The table lists the shear modulus and longitudinal speed of sound of 13 crystals that contain gallium, calculated with PBEsol in VASP.

| crystal | shear modulus (GPa) | longitudinal speed of sound (km/s) |
|---|---|---|
| YGaIn2O6 (P-6m2) | 48.0 | 5.988 |
| GaFe (CsCl type) | 91.3 | 5.995 |
| GaInBP3 (Imm2) | 52.5 | 6.174 |
| Ga5As4P (R3m) | 45.0 | 5.097 |
| AlGaIn3As5 (R3m) | 30.4 | 4.400 |
| Ga2SbAs (Pmn2_1) | 35.2 | 4.385 |
| Al2Ga4P3N3 (C222) | 69.0 | 7.066 |
| Ga4Sb3As (P-43m) | 32.8 | 4.230 |
| TaGaO4 (I4_1/amd) | 84.7 | 6.767 |
| GaW3C (Pm-3m) | 114.5 | 5.358 |
| GaCuSe2 (I-42d) | 30.7 | 4.458 |
| Sr2TaGaO6 (Fm-3m) | 97.5 | 6.595 |
| Sc2AlGaN4 (Cm) | 137.0 | 8.947 |

On the whole, entries whose shear modulus is higher also show a higher longitudinal speed of sound. Compare GaW3C and Al2Ga4P3N3: GaW3C has the higher shear modulus, 114.5 GPa against 69.0 GPa, yet its longitudinal speed of sound of 5.358 km/s is lower than the 7.066 km/s found for Al2Ga4P3N3. Another exception is Ga2SbAs. Compared with GaCuSe2, it has a higher shear modulus, 35.2 GPa against 30.7 GPa, yet a longitudinal speed of sound that is lower, 4.385 km/s against 4.458 km/s.